## Computed density of states near the Fermi level and mean nearest-neighbour distance for crystals that contain yttrium

For 11 crystals that contain yttrium, the density of states near the Fermi level and mean nearest-neighbour distance were computed with PBE in VASP, and the results appear in the table. The average atomic mass came from the formula alone, not from the calculations.

| crystal | mean atomic mass (u) | DOS within 0.2 eV of the Fermi level (states/eV per atom) | mean nearest-neighbour distance (Å) |
|---|---|---|---|
| LiY6Sc (P-6m2) | 73.17 | 1.834 | 3.436 |
| Y2InPdSn4 (P4/mmm) | 109.24 | 0.500 | 3.167 |
| Y4MgScRh2 (R-3m) | 78.84 | 0.908 | 3.050 |
| Y2Al3Fe (R-3m) | 52.43 | 0.850 | 2.851 |
| Y4Pd4SiBi (P4/m) | 101.84 | 0.595 | 2.824 |
| YAlPd (P-62m) | 74.10 | 0.726 | 2.787 |
| YPd2Sb2 (P4/nmm) | 109.05 | 0.514 | 2.773 |
| YZnCu (Imm2) | 72.61 | 0.810 | 2.690 |
| YSi2 (I4/mmm) | 48.36 | 0.366 | 2.442 |
| YNbBe2Si2 (P-3m1) | 42.67 | 0.215 | 2.380 |
| YTiO3 (R-3c) | 36.95 | 0.372 | 2.067 |

The density of states near the Fermi level and the mean nearest-neighbour distance tended to go up together in this table. A counterexample came from YZnCu and Y2InPdSn4: with 0.810 states/eV per atom the density of states near the Fermi level of YZnCu was higher than the 0.500 states/eV per atom of Y2InPdSn4, but its mean nearest-neighbour distance of 2.690 Å was smaller than 3.167 Å. Among the 3 crystals that contain silicon, the density of states near the Fermi level averaged 0.392 states/eV per atom, against 0.814 states/eV per atom among the rest. At one end of the range was LiY6Sc, with a density of states near the Fermi level of 1.834 states/eV per atom. At the other was YNbBe2Si2, with 0.215 states/eV per atom.

It should be kept in mind that such calculations could not settle whether all of these crystals were makeable, as some existed only on paper.